**Films with (11-20) faces: calculated minimum direct gap and electron affinity**

The table below collects the calculated minimum direct gap and electron affinity of 10 films with (11-20) faces, obtained with HSE06 in VASP 6.6.1. All structures had first been relaxed with PBE.

| crystal | crystal structure | film | minimum direct gap (eV) | electron affinity (eV) |
|---|---|---|---|---|
| ZnGeN2(11-20) | R3m | 9.7 Å | 1.22 | 4.9 |
| Ga2In2AsP3(11-20) | R3m | 6.1 Å | 1.34 | 4.5 |
| AlIn2P3(11-20) | P3m1 | 6.2 Å | 1.50 | 4.5 |
| GaInAs2(11-20) | P3m1 | 8.4 Å | 1.75 | 3.7 |
| Al2PN(11-20) | R3m | 8.7 Å | 1.77 | 4.0 |
| ScCuS2(11-20) | P3m1 | 9.4 Å | 2.23 | 3.4 |
| AlIn2As3(11-20) | P3m1 | 4.3 Å | 2.44 | 3.4 |
| LuYSe2F2(11-20) | R-3m | 6.1 Å | 2.97 | 2.5 |
| YAl3N4(11-20) | P3m1 | 6.5 Å | 3.18 | 2.1 |
| SrCeO3(11-20) | P3m1 | 5.8 Å | 3.63 | 1.5 |

As a rule, the electron affinity tends to be smaller where the minimum direct gap is larger. Against this tendency, Al2PN(11-20) has a larger minimum direct gap than GaInAs2(11-20) (1.77 eV against 1.75 eV) but a larger electron affinity (4.0 eV against 3.7 eV). The electron affinity ranges from 1.5 eV for SrCeO3(11-20) to 4.9 eV for ZnGeN2(11-20).